For 18 point defects in crystals that contain phosphorus, maximum shift of a host atom and defect formation energy as calculated with PET-OMat-S using UPET.

\begin{tabular}{lrrrr}
\hline
crystal & crystal structure & defect & max. shift of a host atom (Å) & defect formation energy (eV) \\
\hline
Ga4AsP3 & P-4m2 & Ga-on-P antisite (site 2 of 2), cell of 32 atoms & 0.08 & 2.3 \\
In6As5P & Cm & As vacancy (site 2 of 5), cell of 23 atoms & 0.56 & 2.1 \\
RuP4 & P-1 & P vacancy (site 1 of 6), cell of 29 atoms & 0.19 & 3.1 \\
Al2Ga3P5 & R3m & P-on-Ga antisite (site 2 of 3), cell of 30 atoms & 0.06 & 2.6 \\
ScAl2P3 & P-6m2 & Al-on-Sc antisite, cell of 24 atoms & 0.04 & 2.5 \\
NbP & I4\_1md & Li interstitial, cell of 37 atoms & 0.17 & 1.0 \\
Al2Ga3InP6 & Pmm2 & In-on-Ga antisite (site 2 of 2), cell of 24 atoms & 0.14 & 0.4 \\
Al2PN & R3m & P-on-Al antisite (4-fold site), cell of 28 atoms & 0.23 & 1.6 \\
Zr2Co2SbP & R3m & Sb vacancy, cell of 23 atoms & 0.07 & 4.9 \\
Ga5InP6 & Cm & In-on-P antisite (site 1 of 4), cell of 36 atoms & 0.26 & 3.0 \\
Cu3PS4 & Pmn2\_1 & Cu vacancy (site 2 of 2), cell of 31 atoms & 0.10 & 0.1 \\
In4Sb2AsP & R3m & In-on-Sb antisite (site 1 of 2), cell of 32 atoms & 0.07 & 1.1 \\
Al2Ga4PN5 & P3m1 & N vacancy (site 5 of 5), cell of 35 atoms & 0.17 & 4.4 \\
ScP & rock salt & Sc vacancy, cell of 31 atoms & 0.03 & 6.1 \\
AgP2 & P2\_1/c & Li interstitial, cell of 25 atoms & 0.39 & 0.0 \\
Al5InP6 & C222 & In-on-P antisite (next to 4 Al), cell of 24 atoms & 0.25 & 3.8 \\
In5As4P & R3m & As vacancy (site 3 of 4), cell of 29 atoms & 0.49 & 2.1 \\
AlIn2SbP2 & Imm2 & P vacancy (next to 2 Al and 2 In), cell of 29 atoms & 0.53 & 2.7 \\
\hline
\end{tabular}

The As vacancy in In6As5P tops the table in maximum shift of a host atom with 0.56 Å, and the Sc vacancy in ScP comes last with 0.03 Å. No clear link between maximum shift of a host atom and defect formation energy appears here. The 7 crystals that contain indium have a mean maximum shift of a host atom of 0.33 Å, the others 0.14 Å.